Listed here are the lattice parameter b and lattice parameter a of 6 crystals of space group Immm that contain sulfur, as obtained from LDA calculations run in CP2K 2026.2. The mean atomic mass is given by the formula of each crystal and was not computed.

| crystal | mean atomic mass (u) | b (Å) | a (Å) |
|---|---|---|---|
| Pb3Se2S | 135.3 | 5.94 | 4.20 |
| SnPb2TeS2 | 120.8 | 5.99 | 4.20 |
| SnPb2S3 | 104.9 | 5.77 | 4.08 |
| Sn3Se2S | 91.0 | 5.84 | 4.13 |
| Cd3Se2S | 87.9 | 5.54 | 3.89 |
| Ge3Se2S | 68.0 | 5.45 | 3.85 |

Going down a group in the series Ge3Se2S 3.85 Å, Sn3Se2S 4.13 Å, Pb3Se2S 4.20 Å, the lattice parameter a increases at every step. There is a tendency for the lattice parameter b to be larger when the lattice parameter a is larger. The mean lattice parameter a is 4.16 Å for the 3 crystals that contain lead and 3.96 Å for all others.